**Minimum direct gap, ionisation energy and electron affinity of films that contain fluorine**

Below are the minimum direct gap, ionisation energy and electron affinity of 16 films that contain fluorine. They were calculated with PBE0@PBE. The program was GPAW 26.7.0. The geometries come from an earlier relaxation with PBEsol, a separate method.

```json
[
  {"crystal": "BaLiTeF(100)", "crystal structure": "P4/nmm", "film": "6.7 Å", "minimum direct gap (eV)": 3.044, "ionisation energy (eV)": 4.8, "electron affinity (eV)": 1.7},
  {"crystal": "Al4N3F3(100)", "crystal structure": "C2", "film": "8.1 Å", "minimum direct gap (eV)": 3.595, "ionisation energy (eV)": 6.1, "electron affinity (eV)": 2.6},
  {"crystal": "Si3F(111)", "crystal structure": "–", "film": "9 Å, H-capped, F at the surface", "minimum direct gap (eV)": 2.712, "ionisation energy (eV)": 7.2, "electron affinity (eV)": 5.1},
  {"crystal": "PbF2(010)", "crystal structure": "Pnma", "film": "9.6 Å", "minimum direct gap (eV)": 6.304, "ionisation energy (eV)": 7.5, "electron affinity (eV)": 1.3},
  {"crystal": "Ca2PbF6(10-10)", "crystal structure": "P-3m1", "film": "10.3 Å", "minimum direct gap (eV)": 6.854, "ionisation energy (eV)": 8.1, "electron affinity (eV)": 1.3},
  {"crystal": "BaCaF4(11-20)", "crystal structure": "R-3m", "film": "4.1 Å", "minimum direct gap (eV)": 8.486, "ionisation energy (eV)": 9.0, "electron affinity (eV)": 0.6},
  {"crystal": "BaZnF4(110)", "crystal structure": "Cmc2_1", "film": "4.0 Å", "minimum direct gap (eV)": 8.136, "ionisation energy (eV)": 9.3, "electron affinity (eV)": 1.2},
  {"crystal": "CdF2(110)", "crystal structure": "fluorite", "film": "15.2 Å", "minimum direct gap (eV)": 5.998, "ionisation energy (eV)": 9.4, "electron affinity (eV)": 3.7},
  {"crystal": "SrF2(001)", "crystal structure": "Pnma", "film": "7.4 Å", "minimum direct gap (eV)": 9.046, "ionisation energy (eV)": 9.7, "electron affinity (eV)": 0.7},
  {"crystal": "SrCaF4(101)", "crystal structure": "P4/mmm", "film": "12.9 Å", "minimum direct gap (eV)": 9.245, "ionisation energy (eV)": 10.0, "electron affinity (eV)": 0.7},
  {"crystal": "CaZnF4(010)", "crystal structure": "Cmmm", "film": "10.6 Å", "minimum direct gap (eV)": 7.633, "ionisation energy (eV)": 10.0, "electron affinity (eV)": 2.4},
  {"crystal": "NaMgF3(100)", "crystal structure": "Pnma", "film": "11.0 Å", "minimum direct gap (eV)": 8.882, "ionisation energy (eV)": 10.3, "electron affinity (eV)": 1.5},
  {"crystal": "CaLiAlF6(11-20)", "crystal structure": "P312", "film": "5.0 Å", "minimum direct gap (eV)": 9.129, "ionisation energy (eV)": 10.6, "electron affinity (eV)": 1.4},
  {"crystal": "K2SiF6(110)", "crystal structure": "Fm-3m", "film": "8.6 Å", "minimum direct gap (eV)": 9.655, "ionisation energy (eV)": 10.6, "electron affinity (eV)": 0.9},
  {"crystal": "ZnCdF4(010)", "crystal structure": "Cmmm", "film": "14.0 Å", "minimum direct gap (eV)": 5.989, "ionisation energy (eV)": 10.6, "electron affinity (eV)": 4.6},
  {"crystal": "YF3(10-10)", "crystal structure": "P-3m1", "film": "10.2 Å", "minimum direct gap (eV)": 9.997, "ionisation energy (eV)": 11.1, "electron affinity (eV)": 1.1}
]
```

YF3(10-10) has the largest minimum direct gap in the table, at 9.997 eV. Si3F(111) has the smallest, at 2.712 eV. Where the minimum direct gap is larger, the electron affinity is usually smaller. YF3(10-10) and BaCaF4(11-20) form an exception. YF3(10-10) has the larger minimum direct gap of the two, with 9.997 eV against 8.486 eV. Its electron affinity, however, is larger, with 1.1 eV against 0.6 eV. CdF2(110) and BaLiTeF(100) form another exception. CdF2(110) has the larger minimum direct gap, at 5.998 eV against 3.044 eV. Yet its electron affinity is larger, at 3.7 eV against 1.7 eV.